# Point defects in crystals that contain copper: maximum atomic spin moment, density of states near the Fermi level and defect formation energy

The table holds calculated maximum atomic spin moment, density of states near the Fermi level and defect formation energy. It covers 11 point defects in crystals that contain copper. The calculations used PBEsol in VASP.

| crystal | crystal structure | defect | max. spin moment of an atom (μB) | DOS within 0.4 eV of the Fermi level (states/eV per atom) | defect formation energy (eV) |
|---|---|---|---|---|---|
| MnCuSb | I-4m2 | Sb vacancy, cell of 23 atoms | 3.9 | 0.46 | 2.9 |
| Mn2Cu2SbAs | P4mm | As vacancy, cell of 23 atoms | 3.8 | 0.48 | 1.0 |
| Sr3Fe2CuO6 | P4/mmm | O interstitial, cell of 49 atoms | 3.4 | 0.37 | -2.5 |
| FeCuSe2 | P-42m | Fe-on-Cu antisite (10-fold site), cell of 32 atoms | 2.9 | 0.46 | -0.2 |
| Fe2Co3Cu3 | P4mm | Fe vacancy (next to 4 Co and 8 Cu), cell of 31 atoms | 2.7 | 0.92 | 1.5 |
| CoNiCu | I4mm | Co vacancy, cell of 26 atoms | 1.7 | 1.03 | 1.5 |
| CoCu | WC type | Cu vacancy, cell of 35 atoms | 1.6 | 1.06 | 1.3 |
| CoCu2Ag | Pmm2 | C interstitial, cell of 33 atoms | 1.5 | 0.76 | 0.9 |
| CoCu5 | R-3m | Cu-on-Co antisite, cell of 24 atoms | 1.4 | 0.68 | 2.6 |
| Co3CuN | Pm-3m | Cu vacancy, cell of 34 atoms | 1.3 | 1.15 | 1.4 |
| NiCu | R-3m | B interstitial, cell of 33 atoms | 0.1 | 0.79 | 0.5 |

As a rule, the density of states near the Fermi level is lower where the maximum atomic spin moment is larger. The rule is not strict. Compare the Fe vacancy in Fe2Co3Cu3 and the Cu-on-Co antisite in CoCu5. The maximum atomic spin moment of the Fe vacancy in Fe2Co3Cu3 is larger: 2.7 μB against 1.4 μB. But its density of states near the Fermi level is higher: 0.92 states/eV per atom against 0.68 states/eV per atom. The tendency also fails for the Cu vacancy in CoCu compared with the B interstitial in NiCu. The Cu vacancy in CoCu has the larger maximum atomic spin moment (1.6 μB against 0.1 μB). Its density of states near the Fermi level is nevertheless higher (1.06 states/eV per atom against 0.79 states/eV per atom). Defect energies here are for neutral defects. Atoms are exchanged with the pure elements.